# Data for oxygen vacancies: defect formation energy and gap between filled and empty levels

The following table contains calculated values of the defect formation energy and gap between filled and empty levels for 12 oxygen vacancies. The calculations were carried out in GPAW with PBEsol.

| crystal | crystal structure | defect | defect formation energy (eV) | gap between filled and empty levels (eV) |
|---|---|---|---|---|
| Na2SiO3 | Cmc2_1 | O vacancy (4-fold site), cell of 35 atoms | 5.6 | 3.381 |
| MgSiO3 | C2/m | O vacancy (next to 1 Mg and 2 Si), cell of 29 atoms | 6.5 | 2.397 |
| SnSiO4 | Cmmm | O vacancy (next to 2 Si), +1.5% biaxial strain in the (001) plane, cell of 23 atoms | 3.7 | 2.212 |
| HfSnO4 | Cmmm | O vacancy (next to 2 Hf and 1 Sn), cell of 23 atoms | 4.9 | 2.140 |
| HfSi2GeO8 | Pmm2 | O vacancy (site 4 of 8), cell of 23 atoms | 4.8 | 2.081 |
| Si2GeSnO8 | Cmm2 | O vacancy (next to 1 Ge, 1 Si and 1 Sn), cell of 23 atoms | 4.5 | 1.915 |
| Sr2TiSnO6 | I4/m | O vacancy (6-fold site), cell of 29 atoms | 4.6 | 1.670 |
| AlInO3 | R3c | O vacancy, cell of 39 atoms | 4.8 | 1.631 |
| ZrO2 | Pnma | O vacancy (2-fold site), cell of 23 atoms | 6.6 | 1.103 |
| MgZnO2 | P-3m1 | O vacancy (next to 6 Zn), cell of 47 atoms | 4.2 | 0.950 |
| ZrHfTi2O8 | I-4 | O vacancy (site 1 of 2), cell of 23 atoms | 5.5 | 0.489 |
| TiGeO4 | Cmmm | O vacancy (next to 2 Ge and 1 Ti), cell of 23 atoms | 4.3 | 0.241 |

Within this table, the gap between filled and empty levels gives no clear indication of the defect formation energy. In this set, the gap between filled and empty levels is largest for the O vacancy in Na2SiO3 and smallest for the O vacancy in TiGeO4, with values of 3.381 eV and 0.241 eV. Only neutral defects were considered, and the pure elements were taken as the source and sink of the exchanged atoms.